Films that contain niobium: calculated density of states near the Fermi level and work function

For this part of the work we calculated the density of states near the Fermi level and work function of 6 films that contain niobium, using BLYP as implemented in SIESTA, and the results are collected in the table below. The structures used here were relaxed beforehand with PBE.

```
crystal	crystal structure	film	DOS within 0.2 eV of the Fermi level (states/eV per atom)	work function (eV)
NbN(10-10)	NiAs type	10.3 Å	0.52	2.8
NbVC2(10-10)	R-3m	3.5 Å	0.59	3.5
NbWCN(11-20)	P3m1	7.4 Å	0.57	3.7
NbW(010)	Cmmm	9.1 Å	0.91	3.7
Nb2CS(010)	Imm2	4.8 Å	0.73	3.8
HfNbO4(001)	P2_1/c	5.3 Å	0.43	4.1
```

No consistent trend links the work function to the density of states near the Fermi level across these crystals. The density of states near the Fermi level ranges from 0.43 states/eV per atom for HfNbO4(001) up to 0.91 states/eV per atom for NbW(010).